Calculated maximum atomic spin moment and gap between filled and empty levels for point defects in crystals that contain silicon

Using the unnamed code with HISS, maximum atomic spin moment and gap between filled and empty levels were calculated for 9 point defects in crystals that contain silicon. The table gives the results. Geometries come from an earlier relaxation with r2SCAN.

| crystal | crystal structure | defect | max. spin moment of an atom (μB) | gap between filled and empty levels (eV) |
|---|---|---|---|---|
| SiO2 | P3_221 | Bi-doped, cell of 27 atoms | 0.338 | 2.39 |
| SrSiO3 | C2/c | B-doped, cell of 30 atoms | 0.385 | 3.26 |
| CdSiN2 | Pna2_1 | C-doped, cell of 32 atoms | 0.417 | 1.84 |
| YSiTe3 | – | Si-on-Te antisite, sheet, cell of 40 atoms | 0.585 | 1.71 |
| Si3N4 | P31c | Zn-doped, cell of 28 atoms | 0.589 | 1.27 |
| SiGe3Sn2N8 | R3m | Ge vacancy, cell of 27 atoms | 0.664 | 0.68 |
| MgSiN2 | Pna2_1 | V-doped, cell of 32 atoms | 0.839 | 4.00 |
| SiC | P6_3mc | Mo-doped, cell of 48 atoms | 1.207 | 1.90 |
| Ni2SiO4 | spinel | F-doped, cell of 28 atoms | 1.777 | 2.58 |

At 4.00 eV, the gap between filled and empty levels of V-doped MgSiN2 is the largest in the set, while the Ge vacancy in SiGe3Sn2N8 sits at the bottom with 0.68 eV. The maximum atomic spin moment and the gap between filled and empty levels do not follow each other in any clear way here.